**Bulk modulus, Young's modulus and volume per atom across crystals that contain tantalum**

What follows are the calculated bulk modulus, Young's modulus and volume per atom of 14 crystals that contain tantalum. The method was PBEsol, and the program was VASP 6.6.1.

```
crystal	bulk modulus (GPa)	Young's modulus (GPa)	volume per atom (Å³)
Li3TaSe3S (R3m)	10.5	14.5	29.189
TaTlPt (half-Heusler)	172.9	156.3	20.266
Ta2AsP (P-6m2)	201.9	310.7	16.258
Ti2TaSi2 (P4/mbm)	177.0	295.4	14.944
TiTaRu2 (Heusler)	255.4	218.5	14.819
Sr2TaBiO6 (C2/m)	136.8	138.9	14.662
TiTaCoRu (Pmmm)	226.9	218.0	14.225
Cs2TaNbO6 (P4/mmm)	187.1	303.6	13.767
TaSbO4 (Pmn2_1)	72.3	121.5	13.683
TaFe2W (Heusler)	261.3	167.7	13.521
TaAl3Ni2 (P4/mmm)	171.5	225.4	13.222
Ta2NbN3 (Amm2)	355.9	603.5	10.653
Zr2TaB6 (R-3m)	272.9	543.2	9.691
HfTaB4 (Pmmm)	292.5	567.7	9.354
```

The bulk modulus spans a range from 10.5 GPa for Li3TaSe3S to 355.9 GPa for Ta2NbN3. In most cases, the crystals with the higher Young's modulus also show the higher bulk modulus. Ti2TaSi2 and TaFe2W go against this tendency. Ti2TaSi2 has the higher Young's modulus, 295.4 GPa against 167.7 GPa. Yet its bulk modulus is lower, 177.0 GPa against 261.3 GPa. The tendency also breaks down for Cs2TaNbO6 and TiTaRu2. With 303.6 GPa, Cs2TaNbO6 has a higher Young's modulus than TiTaRu2, which has 218.5 GPa. Even so, the bulk modulus of Cs2TaNbO6 is lower, at 187.1 GPa versus 255.4 GPa. Crystals that contain oxygen number 3 here. They have a mean bulk modulus of 132.1 GPa, while the others have one of 218.1 GPa.